Crystals that contain boron: calculated elastic constant C12, Young's modulus and density of states near the Fermi level

We calculate the elastic constant C12, Young's modulus and density of states near the Fermi level of 7 crystals that contain boron with PBEsol in VASP 6.6.1, and the table below gives the results.

\begin{tabular}{lrrrr}
\hline
crystal & structure & C12 (GPa) & Young's modulus (GPa) & DOS within 0.2 eV of the Fermi level (states/eV per atom) \\
\hline
Cr3B2 & P4/mbm & 166.69 & 530 & 0.8 \\
Mn2B & I4/mcm & 248.66 & 485 & 0.8 \\
W2SiB & P-6m2 & 257.52 & 239 & 0.6 \\
AlB4As2P3 & R3m & 44.80 & 219 & 0.1 \\
YB6 & Pm-3m & 30.87 & 209 & 0.1 \\
LaVBN & P4/nmm & 157.53 & 177 & 0.8 \\
Sc3BBi & Pm-3m & 29.27 & 158 & 0.5 \\
\hline
\end{tabular}

Sorting the rows by elastic constant C12 shows that the Young's modulus mostly grows along with it, so a higher elastic constant C12 tends to mean a higher Young's modulus. W2SiB and Cr3B2 go against this tendency. The elastic constant C12 of W2SiB is higher (257.52 GPa against 166.69 GPa), yet its Young's modulus is lower (239 GPa against 530 GPa). Of all entries, Cr3B2 shows the highest Young's modulus (530 GPa) and Sc3BBi the lowest Young's modulus (158 GPa).